## Worked example: the elastic constant C11 and mean nearest-neighbour distance of crystals that contain lutetium

The following table gives calculated values for the elastic constant C11 and mean nearest-neighbour distance of 8 crystals that contain lutetium. The calculations were carried out in CP2K 2026.2 with rev-vdW-DF2.

| crystal | structure | C11 (GPa) | mean nearest-neighbour distance (Å) |
|---|---|---|---|
| LuMg3 | Cu3Au type | 42.98 | 3.254 |
| LuIn3 | Cu3Au type | 84.80 | 3.238 |
| LuZn | CsCl type | 99.09 | 2.999 |
| LuGa3 | Cu3Au type | 118.74 | 2.960 |
| LuAl3 | Cu3Au type | 165.79 | 2.950 |
| LuAl2 | cubic Laves | 184.96 | 2.879 |
| LuPd3 | Cu3Au type | 212.83 | 2.866 |
| LuH2 | fluorite | 159.08 | 2.154 |

- The elastic constant C11 ranges from 42.98 GPa for LuMg3 to 212.83 GPa for LuPd3.
- In most cases, a crystal whose elastic constant C11 is higher has a mean nearest-neighbour distance that is smaller.
- The trend does not hold for LuAl2 and LuH2. Although the elastic constant C11 of LuAl2 is higher (184.96 GPa compared with 159.08 GPa), its mean nearest-neighbour distance of 2.879 Å is larger than the 2.154 Å of LuH2.
- The series LuAl3 165.79 GPa, LuGa3 118.74 GPa, LuIn3 84.80 GPa is instructive. Only one element changes, moving down a group of the periodic table, and the elastic constant C11 falls at every step.